Results for crystals that contain germanium: band gap, density, formation energy and mean nearest-neighbour distance

For 11 crystals that contain germanium, the band gap, density, formation energy and mean nearest-neighbour distance come from calculations with RPBE in SIESTA. The table collects them.

```
crystal           band gap (eV)  density (g/cm³)  formation energy (eV/atom)  mean nearest-neighbour distance (Å)
Si2GeSnO8 (Pmmm)            1.2              5.2                       -1.62                               1.8678
SiGe (C2/c)                 0.6              3.7                        0.02                               2.4238
Zr2GeO6 (C2)                4.4              3.0                       -2.56                               1.8713
GeSn6C9 (R3m)               0.0              5.8                        1.06                               1.9051
CoNiSiGe (Pm)               0.0              6.9                       -0.29                               2.3317
Ru4Si3Ge (Pm)               0.0              8.1                       -0.41                               2.4793
TiGe3O8 (Cmmm)              0.2              4.9                       -1.29                               1.9183
Li2ZnGe2O6 (P2)             2.6              3.2                       -1.65                               1.8443
SiGeO4 (I4_1md)             2.1              5.0                       -1.75                               1.8112
Mg3In3SiGe (P1)             0.0              4.4                        0.04                               2.8504
Ti3GeO8 (P3)                3.6              2.1                       -2.59                               1.8060
```

- The mean band gap is 2.4 eV for the 6 crystals that contain oxygen, and 0.1 eV for the others.
- In general, a larger band gap goes with a lower formation energy.
- Compare SiGe with Ru4Si3Ge. The band gap is 0.6 eV for SiGe and 0.0 eV for Ru4Si3Ge. The formation energy is 0.02 eV/atom for SiGe and -0.41 eV/atom for Ru4Si3Ge, so it is higher for the crystal with the larger band gap.

Not every crystal here is known to exist. Some are only hypothetical, and the calculations cannot tell which can be made.